Point defects in crystals that contain silicon compared by defect formation energy, outward shift of the neighbours and maximum shift of a host atom

Here we compare 19 point defects in crystals that contain silicon by their defect formation energy, outward shift of the neighbours and maximum shift of a host atom. All values come from calculations with SevenNet-l3i5 in SevenNet.

| crystal | crystal structure | defect | defect formation energy (eV) | mean outward shift of neighbours (Å) | max. shift of a host atom (Å) |
|---|---|---|---|---|---|
| ZnSiP2 | I-42d | Si-on-Zn antisite, cell of 32 atoms | 1.3 | -0.04 | 0.1 |
| Si3GeO8 | C2 | Si vacancy (site 2 of 2), cell of 23 atoms | 15.2 | -0.20 | 0.9 |
| Si3Ge2Sn | Imm2 | Si-on-Sn antisite, cell of 30 atoms | -0.1 | -0.18 | 0.2 |
| OsSi | P2_13 | Os vacancy, cell of 31 atoms | 0.4 | -0.14 | 0.2 |
| SiGe4Sn3 | P3m1 | Sn-on-Si antisite, cell of 32 atoms | -0.1 | 0.19 | 0.3 |
| HfSiGe2O8 | Cmmm | Ge vacancy, cell of 23 atoms | 9.5 | 0.17 | 0.7 |
| SiGeO4 | Cmmm | Ge vacancy, cell of 23 atoms | 10.9 | 0.09 | 0.1 |
| GeSiC2 | R3m | Ge-on-C antisite (next to 1 Ge and 3 Si), cell of 28 atoms | 2.4 | 0.33 | 0.3 |
| NbWSi4 | C2/m | Si vacancy (next to 2 Nb, 5 Si and 3 W), cell of 35 atoms | 1.7 | -0.04 | 0.2 |
| HfTiSi4 | P2/c | Ti-on-Hf antisite, cell of 24 atoms | 0.0 | -0.03 | 0.1 |
| W2MoSi4Ge2 | Fmm2 | Ge-on-Si antisite (next to 1 Ge, 3 Mo, 4 Si and 2 W), cell of 27 atoms | 0.6 | 0.01 | 0.0 |
| Si3Ge3N8 | P-6 | N vacancy (next to 2 Ge and 1 Si), cell of 27 atoms | 2.8 | -0.11 | 0.2 |
| Si5GeN8 | I-4 | Ge-on-Si antisite (site 2 of 2), cell of 28 atoms | 2.5 | 0.09 | 0.1 |
| SiGe5N8 | I-4 | Si-on-Ge antisite (site 1 of 2), cell of 28 atoms | -2.2 | -0.09 | 0.1 |
| CoNiSi4 | R-3m | Co-on-Si antisite (10-fold site), cell of 24 atoms | 0.5 | -0.05 | 0.2 |
| HfCoNiSi2 | I-4m2 | Ni vacancy, cell of 24 atoms | 1.4 | -0.23 | 0.2 |
| HfTiSi2O8 | Cmmm | O vacancy (next to 1 Hf, 1 O and 2 Si), cell of 23 atoms | 4.3 | 0.16 | 0.4 |
| Co3NiSi3Ge | R3 | Si vacancy, cell of 31 atoms | 1.0 | -0.01 | 0.2 |
| SiGe2SnO8 | C2/m | Si-on-Ge antisite, cell of 36 atoms | -2.6 | -0.08 | 0.1 |

The outward shift of the neighbours does not follow the defect formation energy in any clear way here. The smallest outward shift of the neighbours belongs to the Ni vacancy in HfCoNiSi2 (-0.23 Å), the largest outward shift of the neighbours to the Ge-on-C antisite in GeSiC2 (0.33 Å). The calculations treat the defects as neutral and take the pure elements as the source and sink of exchanged atoms.